For 9 point defects in crystals that contain germanium, PBE calculations in GPAW yield the distance to the site's neighbours and change in volume per atom shown in the table.

```
crystal,crystal structure,defect,mean distance to neighbours (Å),change in volume (%)
Si5Ge3SnC3,Pm,20% Al,2.060,0.47
Si5Ge,C2/m,"C-doped, cell of 24 atoms",2.067,-5.30
Si2Ge,Pm,12.5% Ga,2.464,1.72
SiGe5,Cm,"11.1% Ga, +1.5% biaxial strain in the (11-20) plane",2.494,0.00
Si3Ge,R3m,"6.25% As, +4.5% biaxial strain in the (0001) plane",2.512,-0.36
Si2GeSn,Pm,"Pb-doped, +1.5% biaxial strain in the (010) plane, cell of 32 atoms",2.674,0.25
Si7Ge,Pm,"Bi-doped, cell of 32 atoms",2.675,2.07
CoGe,P2_13,25% Cu,2.689,4.05
Mg8SiGe3,Pm-3m,"Bi-doped, cell of 24 atoms",2.909,3.08
```

CoGe with 25% Cu tops the table in change in volume per atom with 4.05 %. C-doped Si5Ge sits at the bottom with −5.30 %. The change in volume per atom and the distance to the site's neighbours mostly increase together across the table. One exception is Si5Ge3SnC3 with 20% Al compared with Si3Ge with 6.25% As. Its change in volume per atom is larger (0.47 % against −0.36 %), while its distance to the site's neighbours is smaller (2.060 Å against 2.512 Å).